**The band gaps of crystals that contain cerium**

We computed the band gaps of 10 crystals that contain cerium at the PBE level in the unnamed code, and the table gathers the values. Unlike the calculated values, the mean atomic mass comes from the formula rather than from the calculations.

| crystal | structure | band gap (eV) | mean atomic mass (u) |
|---|---|---|---|
| Ce3HfO8 | P4/mmm | 1.81 | 60.57 |
| Ce2HfO6 | P-3m1 | 1.61 | 61.64 |
| Ba2CeSnO6 | Fm-3m | 2.69 | 62.95 |
| CeSb | rock salt | 0.00 | 130.94 |
| CeHf3O8 | Pm-3m | 2.03 | 66.97 |
| Ce3HfO8 | Cmmm | 2.03 | 60.57 |
| CeHf3O8 | P4/mmm | 1.75 | 66.97 |
| CeCoSi3 | I-4m2 | 0.00 | 56.66 |
| Ce3HfO8 | Pm-3m | 1.86 | 60.57 |
| CeHf3O8 | I4/mmm | 1.96 | 66.97 |

Comparing the band gap with the mean atomic mass, no clear trend emerges across these crystals. The mean band gap is 1.86 eV among the 7 entries that contain hafnium and 0.90 eV among those that do not.